Crystals that contain sulfur and their volume per atom, density and formation energy

This table gives volume per atom, density and formation energy for 15 crystals that contain sulfur. The values are not measured. They were calculated with PET-OMAD-S, using UPET.

```
crystal        structure  volume per atom (Å³)  density (g/cm³)  formation energy (eV/atom)
Ge5Te3S2              Cm                23.696              5.7                     -0.1494
TlCuS2             I-42d                21.760              6.3                     -0.2574
Ta2Nb2TeC2S       Pmn2_1                14.579             10.4                     -0.3320
In2TeS              R-3m                25.390              6.4                     -0.3530
Sn4TeSeS2           Cmmm                26.293              5.9                     -0.3714
Zn2PbSe2S          P-3m1                20.397              7.2                     -0.4480
ZnPbS2             P-4m2                25.849              5.4                     -0.4744
ZnPbS2              R-3m                20.282              6.9                     -0.5175
Cd4TeSe2S          P-42m                28.662              5.6                     -0.5176
Zn3Cd3TeS5          P3m1                23.340              4.9                     -0.6280
VCu3S4             P-43m                18.817              4.1                     -0.6374
ZrPtSn2S8           C2/m                22.105              4.9                     -0.6724
Mg3Zn2CdSe3S3       P31m                23.393              3.8                     -1.0166
MgZnSeS               Cc                22.459              3.7                     -1.0199
ScAgSeS              R3m                19.746              5.5                     -1.1362
```

- In general, the formation energy is higher where the density is higher, although there are exceptions.
- Compare Zn2PbSe2S and Ge5Te3S2. Zn2PbSe2S has the higher density, 7.2 g/cm³ against 5.7 g/cm³. Its formation energy, however, is lower: -0.4480 eV/atom against -0.1494 eV/atom.
- The highest density in the table belongs to Ta2Nb2TeC2S (10.4 g/cm³), and the lowest to MgZnSeS (3.7 g/cm³).
- Cd4TeSe2S and ScAgSeS have nearly the same density (5.6 g/cm³ and 5.5 g/cm³), but clearly different formation energies (-0.5176 eV/atom and -1.1362 eV/atom).